Calculated values of mean nearest-neighbour distance, refractive index, birefringence and static permittivity for crystals that contain beryllium

For 12 crystals that contain beryllium, the mean nearest-neighbour distance, refractive index, birefringence and static permittivity were calculated with PBEsol, using the unnamed plane-wave code. The results are collected in the following table.

| crystal | structure | mean nearest-neighbour distance (Å) | long-wavelength refractive index | birefringence, extraordinary less ordinary index | static relative permittivity |
|---|---|---|---|---|---|
| MgBe2P2 | P-3m1 | 2.29 | 3.13 | 0.05 | 17 |
| Be4Se3O | P-43m | 1.93 | 2.48 | 0.00 | 10 |
| Zn3BeSe4 | P-43m | 2.32 | 2.65 | 0.00 | 10 |
| Zn2BeSe2S | P3m1 | 2.30 | 2.57 | 0.01 | 10 |
| Be4SO3 | P-43m | 1.75 | 1.98 | 0.00 | 9 |
| MgBe3Te4 | P-43m | 2.50 | 2.66 | 0.00 | 9 |
| Zn3Be2SeS4 | R3m | 2.20 | 2.46 | 0.03 | 9 |
| BeTe | zinc blende | 2.43 | 2.75 | 0.00 | 9 |
| MgBe3SeS3 | R3m | 2.16 | 2.32 | 0.02 | 8 |
| BeSe | zinc blende | 2.22 | 2.47 | 0.00 | 8 |
| BeO | wurtzite | 1.64 | 1.77 | 0.02 | 7 |
| BeSeO4 | I-4 | 1.63 | 1.67 | 0.03 | 5 |

Of all the crystals listed, MgBe3Te4 had the largest mean nearest-neighbour distance and BeSeO4 the smallest. Where the refractive index was higher, the mean nearest-neighbour distance was mostly larger too. One exception was MgBe2P2: its refractive index was higher than that of Zn3BeSe4 (3.13 against 2.65), yet its mean nearest-neighbour distance, 2.29 Å, was smaller than the 2.32 Å of Zn3BeSe4. The tendency was likewise broken by Be4Se3O when set beside Zn3Be2SeS4. Its refractive index was higher, 2.48 as opposed to 2.46 for Zn3Be2SeS4, while its mean nearest-neighbour distance was smaller, 1.93 Å as opposed to 2.20 Å.